Crystals of four elements: effective hole mass and electronic permittivity

Below are effective hole mass and electronic permittivity for 6 crystals of four elements, as obtained from calculations with PBE in the unnamed plane-wave code.

| crystal | hole mass (mₑ) | electronic relative permittivity |
|---|---|---|
| Mg2AlIn3S8 (R-3m) | 0.74 | 6.131 |
| Li2CdSiS4 (I-4) | 1.45 | 4.625 |
| ZnHgSiS4 (I-4) | 0.80 | 6.200 |
| ZrSi4GeN8 (Pm) | 1.24 | 5.111 |
| Al3GaB2N6 (Cm) | 0.76 | 4.989 |
| Y3ScAl2N6 (C2) | 0.43 | 8.993 |

A larger effective hole mass mostly goes with a lower electronic permittivity in this table. The tendency does not hold for ZnHgSiS4 compared with Mg2AlIn3S8. With effective hole mass values of 0.80 mₑ and 0.74 mₑ, their electronic permittivities are 6.200 and 6.131, so the electronic permittivity of ZnHgSiS4 is higher. Separating the 3 crystals that contain silicon from the others gives mean effective hole masses of 1.16 mₑ and 0.64 mₑ, respectively.